Crystals that contain oxygen: computed volume per atom and density

Collected here are the volume per atom and density of 16 crystals that contain oxygen, as obtained from revPBE+D3(BJ) calculations in the unnamed plane-wave code. The mean atomic mass in the table is not a result of the calculations but follows from the formula.

```
crystal  structure  mean atomic mass (u)  volume per atom (Å³)  density (g/cm³)
BaTiO3        P4mm                 46.64                 12.94              6.0
BaO      rock salt                 76.66                 21.26              6.0
CeO2      fluorite                 57.37                 13.37              7.1
TiO2      P4_2/mnm                 26.62                 10.44              4.2
MgO      rock salt                 20.15                  9.24              3.6
La2O3        P-62m                 65.16                 22.83              4.7
HfSiO4    I4_1/amd                 45.10                 10.92              6.9
LiO      CsCl type                 11.47                  7.27              2.6
SrO      rock salt                 51.81                 17.13              5.0
CoO      rock salt                 37.47                  9.64              6.5
MnO      rock salt                 35.47                 11.05              5.3
Ta2O5         P2/m                 63.13                 14.00              7.5
CO2          I-42d                 14.67                  7.76              3.1
CrPdO2        R-3m                 47.60                 11.25              7.0
SnO2        rutile                 50.24                 12.37              6.7
CaO      rock salt                 28.04                 13.67              3.4
```

- The volume per atom spans from 7.27 Å³ for LiO up to 22.83 Å³ for La2O3.
- A tendency can be seen for the volume per atom to be larger in crystals whose mean atomic mass is higher.
- CrPdO2 and CaO run against this tendency: the mean atomic mass of CrPdO2 is higher (47.60 u against 28.04 u), yet its volume per atom is smaller (11.25 Å³ against 13.67 Å³).
- Along the series MgO 9.24 Å³, CaO 13.67 Å³, SrO 17.13 Å³, BaO 21.26 Å³, in which one element moves down its group, the volume per atom rises at each step.